Calculations with PBE+U in VASP provide the volume per atom and density of the 6 crystals that contain silicon shown in the table below. The column of mean atomic mass is obtained from the formula of each crystal rather than from the calculations.

| crystal | volume per atom (Å³) | density (g/cm³) | mean atomic mass (u) |
|---|---|---|---|
| TiSiO4 (P2) | 16.7 | 2.3 | 23.32 |
| SiGeO4 (F-43m) | 19.6 | 2.3 | 27.45 |
| SiO2 (P6_222) | 14.0 | 2.4 | 20.03 |
| Zr2TiSiO8 (I-4m2) | 12.0 | 4.5 | 32.20 |
| Mg2SiSnO6 (R3) | 10.3 | 4.7 | 29.14 |
| Si3SnO8 (Cmmm) | 9.1 | 5.0 | 27.58 |

Crystals with a larger volume per atom tend, on the whole, to have a lower density. Of the crystals listed, SiGeO4 has the largest volume per atom, at 19.6 Å³, and Si3SnO8 the smallest volume per atom, at 9.1 Å³.